The following table summarises Grüneisen parameter and minimum optical phonon frequency for 7 crystals of two elements. The values were computed in UPET 0.3.1 at the PET-OMAD-S level.

```
crystal,Grüneisen parameter at 300 K,min. optical phonon at Γ (cm⁻¹)
AlAg (R-3m),2.09,66.32
Al3Ag (R-3m),2.32,86.12
TaO (Pm-3m),1.60,113.80
HfW2 (cubic Laves),1.29,125.79
ZrW2 (cubic Laves),1.19,140.15
TiMo (Cmmm),1.50,175.18
Mg2Si (antifluorite),1.19,256.13
```

Of the crystals listed, Mg2Si has the highest minimum optical phonon frequency, at 256.13 cm⁻¹, and AlAg the lowest, at 66.32 cm⁻¹. Crystals with a larger Grüneisen parameter tend to have a lower minimum optical phonon frequency, though not without exceptions. One departure from this is found for Al3Ag compared with AlAg. The Grüneisen parameter is larger for Al3Ag (2.32 against 2.09), but the minimum optical phonon frequency is higher (86.12 cm⁻¹ against 66.32 cm⁻¹).